## Table of formation energy, density, net spin moment per atom and lattice parameter a for crystals of space group Pm that contain platinum

This table gives formation energy, density, net spin moment per atom and lattice parameter a for 6 crystals of space group Pm that contain platinum. The values are not measured. They were calculated with r2SCAN, using VASP 6.6.1.

| crystal | formation energy (eV/atom) | density (g/cm³) | net moment per atom (μB) | a (Å) |
|---|---|---|---|---|
| Fe3Co2Ni6Pt | -0.092 | 10.13 | 1.41 | 5.1811 |
| Fe3CoNi6Pt2 | -0.141 | 11.35 | 1.31 | 5.1603 |
| FeNi2Pt | -0.199 | 12.48 | 1.25 | 5.1734 |
| CoPt2RuSi4 | -0.648 | 9.96 | 0.03 | 5.4291 |
| Al7Co4NiPt2 | -0.731 | 8.38 | 0.24 | 6.4865 |
| Al7CoNi4Pt2 | -0.762 | 8.29 | 0.08 | 6.5058 |

Crystals with a higher formation energy mostly have a larger net spin moment per atom as well. This is a tendency, not a strict rule. Compare CoPt2RuSi4 and Al7Co4NiPt2. CoPt2RuSi4 has the higher formation energy, -0.648 eV/atom against -0.731 eV/atom. Its net spin moment per atom, however, is smaller: 0.03 μB against 0.24 μB. The largest net spin moment per atom in the table belongs to Fe3Co2Ni6Pt (1.41 μB), and the smallest to CoPt2RuSi4 (0.03 μB).

Some of these crystals exist only on paper. Calculations like these do not show which of them can be made.